## Films with (10-10) faces that contain sulfur: work function and surface energy

For 6 films with (10-10) faces that contain sulfur, we calculated the work function and surface energy with r2SCAN, using the unnamed code, and collect the results here.

| crystal | crystal structure | film | work function (eV) | surface energy (J/m²) |
|---|---|---|---|---|
| ZrS(10-10) | NiAs type | 8.7 Å | 3.38 | 1.28 |
| LuS(10-10) | NiAs type | 18.8 Å | 3.82 | 0.97 |
| TiS(10-10) | NiAs type | 5.6 Å | 3.97 | 0.95 |
| NbS(10-10) | NiAs type | 14.1 Å | 4.15 | 0.90 |
| KBiS2(10-10) | R-3m | 10.8 Å | 4.48 | 0.62 |
| CoS(10-10) | NiAs type | 11.4 Å | 5.28 | 0.70 |

Of all entries, CoS(10-10) has the largest work function, at 5.28 eV, and ZrS(10-10) the smallest, at 3.38 eV. Across the table, surface energy and work function mostly move in opposite directions, a higher surface energy usually meaning a smaller work function. Despite a surface energy of 0.70 J/m², higher than the 0.62 J/m² of KBiS2(10-10), CoS(10-10) has a work function of 5.28 eV, which is larger than the 4.48 eV of KBiS2(10-10).